Calculated maximum zone-centre phonon frequency without LO shift, minimum optical phonon frequency and mean nearest-neighbour distance of crystals that contain oxygen

Calculations with PBE+D3(BJ) in CP2K gave the maximum zone-centre phonon frequency without LO shift, minimum optical phonon frequency and mean nearest-neighbour distance of 8 crystals that contain oxygen, which the table reports.

```
crystal            max. phonon at Γ, no LO shift (cm⁻¹)  min. optical phonon at Γ (cm⁻¹)  mean nearest-neighbour distance (Å)
CdO (P4_2/mnm)                                      478                               19                                2.187
GaInCu2O4 (P-3m1)                                   708                               24                                1.925
CeO2 (fluorite)                                     409                              298                                2.358
KBiO3 (R-3c)                                        587                               76                                2.257
HgO2 (Pa-3)                                         751                               41                                1.791
GaInO3 (P6_3/mmc)                                   646                               81                                2.013
TlSbO2 (P4mm)                                       433                               79                                2.237
ZnPbO2 (P4/nmm)                                     518                               31                                2.192
```

Across the table, the maximum zone-centre phonon frequency without LO shift mostly decreases as the mean nearest-neighbour distance increases. Compared with CdO, KBiO3 has a larger mean nearest-neighbour distance (2.257 Å against 2.187 Å) but a maximum zone-centre phonon frequency without LO shift that is higher (587 cm⁻¹ against 478 cm⁻¹). This pair runs against the tendency. For KBiO3 and TlSbO2, the mean nearest-neighbour distance nearly coincides (2.257 Å, 2.237 Å), while the maximum zone-centre phonon frequency without LO shift separates them (587 cm⁻¹, 433 cm⁻¹).